## Band gap and density across crystals that contain potassium

Below are calculated band gap and density for 16 crystals that contain potassium. Method: LDA, program: Quantum ESPRESSO.

```
crystal	structure	band gap (eV)	density (g/cm³)
Cs3KCl4	Im-3m	4.7	4.0
KNO3	Pmmn	3.0	2.8
K2NbSbO6	Fm-3m	2.6	5.3
KNa2BN2	I4/mmm	2.1	2.4
KMgP	P4/nmm	1.8	2.2
KNbO3	Amm2	1.8	4.8
KLaTi2O6	Fm-3m	1.8	5.4
K2Te	P6_3/mmc	1.5	3.4
K2SnBi2S6	P-31m	1.0	4.6
KYTe2	R-3m	1.0	4.9
KInTe2	I4/mcm	0.8	5.4
KNbS3	cubic perovskite	0.0	3.5
KZn2Al2	I4/mmm	0.0	3.7
CsK2	P6_3/mmc	0.0	1.6
KMo3Te3	P6_3/m	0.0	6.8
KMo3Se3	P6_3/m	0.0	6.3
```

There is no clear trend linking band gap to density among these crystals. Of all the crystals here, CsK2 has the lowest density, 1.6 g/cm³, and KMo3Te3 the highest, 6.8 g/cm³. Band gaps from LDA are usually smaller than measured ones.